## Density, minimum direct gap and mean nearest-neighbour distance of crystals of two elements

The density, minimum direct gap and mean nearest-neighbour distance given below for 13 crystals of two elements were obtained from r2SCAN+SOC calculations performed with VASP 6.6.1. Unlike the other columns, the mean atomic mass is obtained from the formula alone and not from the calculations.

```
crystal               density (g/cm³)  minimum direct gap (eV)  mean atomic mass (u)  mean nearest-neighbour distance (Å)
BP (zinc blende)                 2.98                    3.603                    21                                1.962
LiF (rock salt)                  2.72                   10.310                    13                                1.994
AlN (rock salt)                  4.15                    6.607                    20                                2.017
InP (zinc blende)                4.71                    1.018                    73                                2.556
ZrO2 (fluorite)                  6.21                    4.273                    41                                2.204
ScN (rock salt)                  4.28                    1.282                    29                                2.254
NaBr (rock salt)                 3.27                    4.858                    51                                2.966
TiO2 (fluorite)                  4.79                    2.166                    27                                2.079
SnS (rock salt)                  5.14                    0.165                    75                                2.899
Mg2Si (antifluorite)             2.01                    2.488                    26                                2.740
LiI (rock salt)                  4.07                    4.773                    67                                3.010
SiC (zinc blende)                3.22                    5.055                    20                                1.886
HfO2 (fluorite)                 10.97                    4.343                    70                                2.179
```

The mean nearest-neighbour distance ranges from 1.886 Å for SiC to 3.010 Å for LiI. In most cases, a crystal whose mean nearest-neighbour distance is larger also has a mean atomic mass that is higher. Mg2Si and HfO2 depart from this trend: Mg2Si has the larger mean nearest-neighbour distance (2.740 Å against 2.179 Å), yet its mean atomic mass is lower (26 u against 70 u).